### Values of Young's modulus and density of states near the Fermi level in a set of crystals that contain silicon

All entries in the table come from PBEsol calculations in Quantum ESPRESSO and give the Young's modulus and density of states near the Fermi level of 12 crystals that contain silicon.

| crystal | Young's modulus (GPa) | DOS within 0.2 eV of the Fermi level (states/eV per atom) |
|---|---|---|
| LaSi (Pnma) | 107 | 0.87 |
| RuWSi2 (Heusler) | 194 | 0.83 |
| Nb2SiAs (P6_3/mmc) | 217 | 0.40 |
| SrCu2Si2 (I4/mmm) | 153 | 0.32 |
| PtSi (wurtzite) | 15 | 0.30 |
| Ti2TaSi6 (C222) | 331 | 0.30 |
| NiSi2 (fluorite) | 140 | 0.30 |
| SrSi2 (I4_1/amd) | 101 | 0.27 |
| HfSi (Cmcm) | 246 | 0.26 |
| SiSn (R-3m) | 54 | 0.24 |
| SiC (rock salt) | 504 | 0.14 |
| Si2GeSn (Pmm2) | 110 | 0.13 |

PtSi sits at the bottom of the Young's modulus range with 15 GPa, and SiC at the top with 504 GPa. Compared across the table, Young's modulus and density of states near the Fermi level follow no evident pattern.